I ran MACE-MPA-0 calculations in MACE 0.3.16 for 12 films with (010) faces. The table gives their mean nearest-neighbour distance and surface energy.

```
crystal          crystal structure    film  mean nearest-neighbour distance (Å)  surface energy (J/m²)
CoB(010)                      Pnma   7.6 Å                                1.956                    2.6
Ta2Nb2CN3(010)                C2/m   6.0 Å                                2.087                    2.2
Hf3Ti2C5(010)                 Immm   9.0 Å                                2.210                    2.0
PtSi(010)                     Pnma   9.0 Å                                2.405                    1.5
MnZnPd4(010)                P2_1/m   4.1 Å                                2.585                    1.3
ScMnAu4(010)                  C2/m   3.6 Å                                2.678                    1.1
GeSnO4(010)                 P2_1/c   4.6 Å                                1.886                    0.9
MgZn2CdO4(010)                  Cm   8.3 Å                                1.981                    0.8
Fe2SbAsS2(010)                 P-1   5.4 Å                                2.264                    0.7
AlIn2As3(010)                   Cc   6.4 Å                                2.514                    0.5
Sc2GeTe3Se(010)               Imm2   8.8 Å                                2.731                    0.3
CsCN(010)                     Amm2  14.4 Å                                1.881                    0.2
```

For surface energy, CoB(010) is at the top with 2.6 J/m². CsCN(010) is at the bottom with 0.2 J/m². In this set, the surface energy doesn't follow the mean nearest-neighbour distance in any clear direction.